## Crystals of space group Cm that contain germanium: bulk modulus, Poisson's ratio and shear modulus

We calculated bulk modulus, Poisson's ratio and shear modulus for 10 crystals of space group Cm that contain germanium with PBEsol, using the unnamed code, and put the results in the table below. The mean atomic mass follows directly from the chemical formula, so no calculation was needed for it.

| crystal | bulk modulus (GPa) | Poisson's ratio | shear modulus (GPa) | mean atomic mass (u) |
|---|---|---|---|---|
| WMoSiGe3 | 195.30 | 0.18 | 159.4 | 87.63 |
| VMoSiGe3 | 172.64 | 0.19 | 136.7 | 65.48 |
| Zr4SiGe7 | 121.49 | 0.22 | 82.8 | 75.12 |
| Sc2GeSnO7 | 117.32 | 0.33 | 45.2 | 35.75 |
| Ge7Sn | 62.26 | 0.23 | 40.9 | 78.39 |
| Al3GaGeSb2Te | 52.77 | 0.27 | 29.0 | 74.30 |
| Ge3Sn3Te3SeS2 | 43.40 | 0.23 | 28.4 | 91.66 |
| La2SiGeO7 | 107.51 | 0.38 | 27.9 | 44.59 |
| Cu2HgGeTeSeS2 | 66.95 | 0.34 | 23.9 | 83.88 |
| Cu2GeSe3 | 68.60 | 0.38 | 17.1 | 72.77 |

Crystals with a higher Poisson's ratio mostly have a lower shear modulus. One exception is Sc2GeSnO7 against Ge3Sn3Te3SeS2: Sc2GeSnO7 has the higher Poisson's ratio (0.33 versus 0.23), but its shear modulus is higher, 45.2 GPa versus 28.4 GPa.